On the volume per atom and density of crystals that contain selenium

For 10 crystals that contain selenium, the table gives the volume per atom and density as calculated with rev-vdW-DF2 in VASP. The mean atomic mass is not a result of the calculations but follows directly from the formula.

```
crystal,mean atomic mass (u),volume per atom (Å³),density (g/cm³)
W4Te3Se2S3 (Pm),114,22.831,8.32
HfPtSe2S2 (P3m1),99,21.791,7.57
WMoSe2S2 (P-6m2),84,19.190,7.24
PtSn2Se4S2 (P3m1),90,23.187,6.47
TiWSe2S2 (P3m1),76,19.623,6.40
Nb2WMo3Se6S6 (P-62m),74,19.538,6.25
Mo5Se6S4 (P-3m1),72,19.280,6.21
Sb2TeSe2 (R-3m),106,28.833,6.09
Ti3WSe7S (P3m1),76,21.191,5.96
Ge2Sn2TeSe3 (Pm),93,26.509,5.85
```

Crystals with a larger volume per atom tend to have a higher mean atomic mass as well, though not without exception. PtSn2Se4S2 and HfPtSe2S2 go against this tendency: PtSn2Se4S2 has the larger volume per atom of the two (23.187 Å³ against 21.791 Å³), yet its mean atomic mass, 90 u, is lower than that of HfPtSe2S2, 99 u. Likewise, Nb2WMo3Se6S6 has the larger volume per atom when compared with WMoSe2S2 (19.538 Å³ against 19.190 Å³), but the mean atomic mass of Nb2WMo3Se6S6, 74 u, is lower than that of WMoSe2S2, 84 u.